Results for films with (311) faces: work function and mean nearest-neighbour distance

The work function and mean nearest-neighbour distance reported here for 9 films with (311) faces are calculated values. They were obtained with VASP, using r2SCAN.

| crystal | crystal structure | film | work function (eV) | mean nearest-neighbour distance (Å) |
|---|---|---|---|---|
| SrB6(311) | Pm-3m | 6.3 Å | 3.65 | 1.8338 |
| Al2Pd(311) | antifluorite | 5.3 Å | 4.48 | 2.4760 |
| Mg2Si(311) | antifluorite | 5.7 Å | 4.36 | 2.5221 |
| Pt(311) | fcc | 7.1 Å | 5.71 | 2.6720 |
| AlAg3(311) | – | 10 Å, Al at the surface | 4.37 | 2.6831 |
| Ta(311) | bcc | 6.4 Å | 3.92 | 2.6971 |
| Ag3Pd(311) | – | 10 Å, Pd at the surface | 4.77 | 2.7645 |
| Ag(311) | – | 10 Å, Ag at the surface | 4.13 | 2.8249 |
| Mg(311) | fcc | 8.1 Å | 3.69 | 3.0681 |

A systematic dependence of the work function on the mean nearest-neighbour distance cannot be identified from these data. With 3.0681 Å, Mg(311) has the largest mean nearest-neighbour distance of all crystals in the table, whereas the mean nearest-neighbour distance of SrB6(311) is smallest, at 1.8338 Å. Comparable values of the mean nearest-neighbour distance are obtained for Pt(311) and Ta(311) (2.6720 Å and 2.6971 Å). Their work functions, however, are clearly different: 5.71 eV for Pt(311) and 3.92 eV for Ta(311).